Table of band gaps, calculated with G0W0@PBE in VASP, covering 9 crystals that contain sodium. Before these runs the structures were relaxed with a different method, PBE. Mean atomic mass comes straight from the formula, not from the calculations.

```
crystal	mean atomic mass (u)	band gap (eV)
NaHf2BiO6 (P4mm)	68.5	3.846
Na2AuP (Cmcm)	68.5	0.558
NaBr (P6_3/mmc)	51.4	6.655
NaBr (CsCl type)	51.4	5.149
Na2TaNbO6 (P4/mmm)	41.6	2.809
Na2Li2Se3S (P3m1)	41.1	1.495
KNaNbSbO6 (F-43m)	37.3	3.808
NaNbO2 (P6_3/mmc)	37.0	2.212
NaCl (P6_3/mmc)	29.2	7.721
```

Range of band gap: from 0.558 eV for Na2AuP up to 7.721 eV for NaCl. Sorting by mean atomic mass does not put the band gap in any recognisable order.

Bear in mind that some of these crystals exist only on paper. Calculations like these do not show whether they can be made.